Volume per atom, product of resistivity and mean free path, maximum zone-centre phonon frequency without LO shift and bulk modulus for crystals that contain titanium

For 6 crystals that contain titanium, the table lists volume per atom, product of resistivity and mean free path, maximum zone-centre phonon frequency without LO shift and bulk modulus as calculated at the r2SCAN level in the unnamed code.

| crystal | structure | volume per atom (Å³) | resistivity × mean free path (×10⁻¹⁶ Ω m²) | max. phonon at Γ, no LO shift (cm⁻¹) | bulk modulus (GPa) |
|---|---|---|---|---|---|
| Hf2TiSi3 | P-3m1 | 18.2 | 38.7 | 377 | 119 |
| ZrTi3N2 | Amm2 | 13.2 | 14.3 | 604 | 205 |
| TiAlWMo | F-43m | 15.5 | 11.3 | 341 | 204 |
| TiWN | P3m1 | 12.1 | 9.9 | 596 | 276 |
| TiIr2W | P4/mmm | 14.9 | 7.7 | 271 | 294 |
| TiNbCN | P4/mmm | 10.4 | 7.1 | 597 | 301 |

Where the product of resistivity and mean free path is larger, the bulk modulus tends to be lower. The tendency does not hold for ZrTi3N2 and TiAlWMo. Although ZrTi3N2 has the larger product of resistivity and mean free path, 14.3 ×10⁻¹⁶ Ω m² compared with 11.3 ×10⁻¹⁶ Ω m², its bulk modulus of 205 GPa is higher than the 204 GPa of TiAlWMo. Of all entries, Hf2TiSi3 shows the largest product of resistivity and mean free path (38.7 ×10⁻¹⁶ Ω m²) and TiNbCN the smallest (7.1 ×10⁻¹⁶ Ω m²). Mean product of resistivity and mean free path: 9.6 ×10⁻¹⁶ Ω m² for the 3 crystals that contain tungsten, 20.0 ×10⁻¹⁶ Ω m² for the rest.